For this exercise we calculated the maximum shift of a host atom and gap between filled and empty levels of 9 tellurium vacancies with rev-vdW-DF2, using VASP, and collected the results in the table.

| crystal | crystal structure | defect | max. shift of a host atom (Å) | gap between filled and empty levels (eV) |
|---|---|---|---|---|
| ScGeBi3Te7 | P3m1 | Te vacancy (site 4 of 7), cell of 35 atoms | 0.26 | 0.43 |
| Ge4SnTe4Se | R3m | Te vacancy (site 4 of 4), cell of 29 atoms | 0.66 | 0.00 |
| Mo4Te5SeS2 | Pm | Te vacancy (site 5 of 5), cell of 23 atoms | 0.10 | 0.05 |
| Mo4Te6SeS | P3m1 | Te vacancy (site 3 of 6), cell of 35 atoms | 0.14 | 0.00 |
| Ge2SbAsTe5 | P3m1 | Te vacancy (next to 3 Sb), cell of 35 atoms | 0.19 | 0.00 |
| Al2Te3 | R3 | Te vacancy (site 3 of 4), cell of 29 atoms | 0.38 | 0.00 |
| MoTe2 | P6_3/mmc | Te vacancy, cell of 23 atoms | 0.10 | 0.13 |
| ScGe2SbTe5 | P3m1 | Te vacancy (next to 3 Sc), cell of 35 atoms | 0.19 | 0.00 |
| W4Te7Se | Pm | Te vacancy (site 6 of 7), cell of 23 atoms | 0.20 | 0.32 |

Averaged over the 3 crystals that contain molybdenum, the maximum shift of a host atom is 0.11 Å. For the remaining crystals the average is 0.31 Å. In this table the maximum shift of a host atom and the gap between filled and empty levels show no clear relation to each other.